Using the unnamed code with HSE06, the density of states near the Fermi level, change in volume per atom and distance to the site's neighbours were calculated for 12 point defects in crystals that contain germanium. The table below shows what came out.

```
crystal      crystal structure                      defect  DOS within 0.4 eV of the Fermi level (states/eV per atom)  change in volume (%)  mean distance to neighbours (Å)
Sc4Ge3                   I-43d                    8.33% Sn                                                      0.398                   1.6                            2.948
Ni2Ge                 P6_3/mmc  Pd-doped, cell of 36 atoms                                                      0.396                   1.5                            2.596
Zr3Ti3SiGe2              P-62m  Bi-doped, cell of 54 atoms                                                      0.435                   1.2                            2.901
Sc5Ge3                P6_3/mcm  Al-doped, cell of 32 atoms                                                      0.416                   0.8                            3.003
Mo3Ge                    Pm-3n  Nb-doped, cell of 32 atoms                                                      0.397                   0.4                            2.866
NiPdGe                  P4/nmm                    12.5% Fe                                                      0.210                   0.0                            2.593
IrGe4                   P3_121  Ru-doped, cell of 30 atoms                                                      0.182                   0.0                            2.515
Si6GeC                     R3m  Ga-doped, cell of 32 atoms                                                      0.103                  −0.2                            2.299
Sc3GeN2               P6_3/mmc   O-doped, cell of 36 atoms                                                      0.181                  −0.2                            2.272
Pd5GeSn                 P4/mmm  Mg-doped, cell of 28 atoms                                                      0.171                  −0.5                            2.831
TaGe2                   P6_222  Si-doped, cell of 27 atoms                                                      0.266                  −0.6                            2.754
Cu2GeS3                   Imm2   N-doped, cell of 30 atoms                                                      0.101                  −2.5                            1.890
```

In this table, a higher density of states near the Fermi level mostly comes with a larger change in volume per atom. We should read this as a tendency, since not every pair of crystals follows it. We can see an exception when we compare Si-doped TaGe2 with Ga-doped Si6GeC. Si-doped TaGe2 has the higher density of states near the Fermi level (0.266 states/eV per atom against 0.103 states/eV per atom), and yet its change in volume per atom of −0.6 % is smaller than the −0.2 % of Ga-doped Si6GeC. We find another exception in Bi-doped Zr3Ti3SiGe2 and Sc4Ge3 with 8.33% Sn. Although the density of states near the Fermi level is higher for Bi-doped Zr3Ti3SiGe2 (0.435 states/eV per atom) than for Sc4Ge3 with 8.33% Sn (0.398 states/eV per atom), the change in volume per atom of Bi-doped Zr3Ti3SiGe2, 1.2 %, is smaller than that of Sc4Ge3 with 8.33% Sn, which is 1.6 %. Looking only at the density of states near the Fermi level, we could hardly tell Ga-doped Si6GeC (0.103 states/eV per atom) from N-doped Cu2GeS3 (0.101 states/eV per atom). Their change in volume per atom, however, is clearly different, with −0.2 % for Ga-doped Si6GeC and −2.5 % for N-doped Cu2GeS3.